Each row holds one of 12 films that contain copper, together with its surface energy and mean nearest-neighbour distance. The values come from PET-OMat-S calculations run in UPET.

```
crystal         crystal structure    film  surface energy (J/m²)  mean nearest-neighbour distance (Å)
ScInCu2(110)              Heusler   6.8 Å                  1.260                                2.733
Cu3AuSn4(010)                C2/m  10.7 Å                  0.739                                2.628
AlCuAg2(010)                   Cm   4.4 Å                  1.155                                2.604
Zn2Cu5(001)                  C2/m  11.6 Å                  1.542                                2.518
NiCu(001)                  P4/nmm  14.1 Å                  1.665                                2.482
ZnCu2(100)                 I4/mmm   5.3 Å                  1.365                                2.473
Al4CuRu(11-20)               R-3m   6.1 Å                  1.300                                2.472
ZnCu4(110)                   I4/m   4.1 Å                  1.718                                2.470
AlNi2Cu(110)                 Pmm2   8.3 Å                  1.508                                2.455
Co3NiCu(010)                 Imm2   5.3 Å                  2.338                                2.423
CuAsS(010)                   Pnma   7.5 Å                  0.417                                2.254
LaCuNCl(11-20)                R3m   8.0 Å                  0.525                                1.999
```

Of all entries, ScInCu2(110) has the largest mean nearest-neighbour distance (2.733 Å) and LaCuNCl(11-20) the smallest (1.999 Å). Knowing the mean nearest-neighbour distance of a crystal here says little about its surface energy.